# Computed maximum atomic spin moment and gap between filled and empty levels for a set of point defects in crystals that contain silicon

Calculated values of maximum atomic spin moment and gap between filled and empty levels are reported here for 17 point defects in crystals that contain silicon. They were obtained with VASP 6.6.1 at the revTPSS level. Structural relaxation had been carried out with r2SCAN before the present calculations.

```
crystal	crystal structure	defect	max. spin moment of an atom (μB)	gap between filled and empty levels (eV)
SiO2	P3_221	Bi-doped, cell of 27 atoms	0.28	0.7
Si2N2O	Cmc2_1	Sb-doped, cell of 30 atoms	0.22	0.6
Si3Ge3N8	P-6	N-on-Ge antisite, cell of 28 atoms	0.39	0.5
SnSiO4	P2_1	Bi-doped, cell of 24 atoms	0.18	0.3
Ti5SiN8	I-4	N interstitial, cell of 29 atoms	0.21	0.2
SiCO4	I4_1md	P-doped, cell of 24 atoms	0.26	0.1
Si3GeO8	C2	Al-doped, cell of 24 atoms	0.15	0.1
Si	Cmcm	1.67% Be	0.00	0.0
HfSiC2	R3m	B-doped, cell of 28 atoms	0.13	0.0
SrSiO3	C2/c	In-doped, cell of 30 atoms	0.16	0.0
Y2Si2O7	C2/m	25% Ga	0.39	0.0
Mg2SiGeN4	I-4	Mg vacancy (site 2 of 2), cell of 39 atoms	0.28	0.0
KAlSiO4	P31c	In-doped, cell of 42 atoms	0.13	0.0
Mg2SiSnO6	R3	B-doped, cell of 40 atoms	0.21	0.0
Si7Ge	P-4m2	Co-doped, cell of 32 atoms	0.67	0.0
Mg4SiSnO8	F-43m	Mg vacancy, cell of 27 atoms	0.41	0.0
Si3Ge2SnN8	Pm	Ge vacancy (site 2 of 2), cell of 27 atoms	0.89	0.0
```

The gap between filled and empty levels and the maximum atomic spin moment do not appear to be correlated in any obvious way for these crystals. The maximum atomic spin moment ranges from 0.00 μB for Si with 1.67% Be to 0.89 μB for the Ge vacancy in Si3Ge2SnN8. Of the crystals listed, 5 contain germanium. Their maximum atomic spin moment averages 0.48 μB, whereas the remaining crystals average 0.21 μB.